Calculations with PBE in VASP give the maximum atomic spin moment and mean nearest-neighbour distance of 9 sheets that contain cobalt, collected in the table below.

```
crystal     max. spin moment of an atom (μB)  mean nearest-neighbour distance (Å)
Cd2FeCoBr8                              3.56                                 2.65
CoCl2                                   2.52                                 2.44
CoNiBr4                                 2.44                                 2.56
CoI2                                    2.27                                 2.78
CoICl                                   2.27                                 2.45
CoCuTeSe                                1.80                                 2.44
CoNiTeSe                                1.27                                 2.39
CoSe                                    0.41                                 2.31
CoS2                                    0.25                                 2.24
```

Where the maximum atomic spin moment is larger, the mean nearest-neighbour distance is mostly larger too. The tendency has exceptions, among them CoCl2 and CoI2. Although the maximum atomic spin moment of CoCl2 is larger, at 2.52 μB against 2.27 μB, its mean nearest-neighbour distance is smaller: 2.44 Å against 2.78 Å. Looking at maximum atomic spin moment alone, Cd2FeCoBr8 leads with 3.56 μB, and CoS2 trails with 0.25 μB.